## Computed density of states near the Fermi level and density for a set of crystals of three elements

For 9 crystals of three elements, the density of states near the Fermi level and density were calculated with rev-vdW-DF2, using CP2K. The results are given in the table below. Unlike the other columns, the mean atomic mass comes from the formula alone, not from the calculations.

```
crystal	structure	DOS within 0.2 eV of the Fermi level (states/eV per atom)	density (g/cm³)	mean atomic mass (u)
RhIrW6	Pm-3	1.020	18.69	174.77
HgSnSe2	P-6m2	0.210	5.49	119.31
GePb4C3	Amm2	0.185	8.37	117.18
TaWSe4	P-6m2	0.434	8.67	113.45
HgSnS2	P-6m2	0.179	4.91	95.86
ZrGeSb	P4/nmm	0.354	7.24	95.20
InCu2Ag	P-6m2	0.340	7.92	87.45
Zn2SeS	R-3m	0.211	5.61	60.45
Si5GeC4	R3m	0.189	3.42	26.11
```

The density of states near the Fermi level ranges from 0.179 states/eV per atom for HgSnS2 to 1.020 states/eV per atom for RhIrW6. In most cases, a higher density of states near the Fermi level goes together with a higher density. One exception: Zn2SeS has a higher density of states near the Fermi level than GePb4C3 (0.211 states/eV per atom against 0.185 states/eV per atom), while the density of Zn2SeS is lower (5.61 g/cm³ against 8.37 g/cm³).